Using SIESTA 5.4.2 at the LDA level, I obtained the maximum zone-centre phonon frequency without LO shift and mean nearest-neighbour distance of 9 crystals that contain boron, as listed below.

| crystal | structure | max. phonon at Γ, no LO shift (cm⁻¹) | mean nearest-neighbour distance (Å) |
|---|---|---|---|
| GaBSbN | P-6m2 | 911.3 | 2.0105 |
| AlBSb2 | P3m1 | 555.2 | 2.3803 |
| BAs | P6_3/mmc | 834.6 | 1.9466 |
| InBAsP | R3m | 728.9 | 2.1367 |
| HfTiB2 | P2_1/m | 739.7 | 2.1138 |
| AlB2PN2 | Cm | 1404.9 | 1.5907 |
| BSbN2 | P-3m1 | 747.4 | 1.8425 |
| AgSnB | P6_3/mmc | 593.3 | 2.4743 |
| BN | P-6m2 | 1423.0 | 1.4458 |

Crystals with a higher maximum zone-centre phonon frequency without LO shift mostly have a smaller mean nearest-neighbour distance. One counterexample is GaBSbN compared with BSbN2. Its maximum zone-centre phonon frequency without LO shift is higher (911.3 cm⁻¹ versus 747.4 cm⁻¹), while its mean nearest-neighbour distance is larger (2.0105 Å versus 1.8425 Å).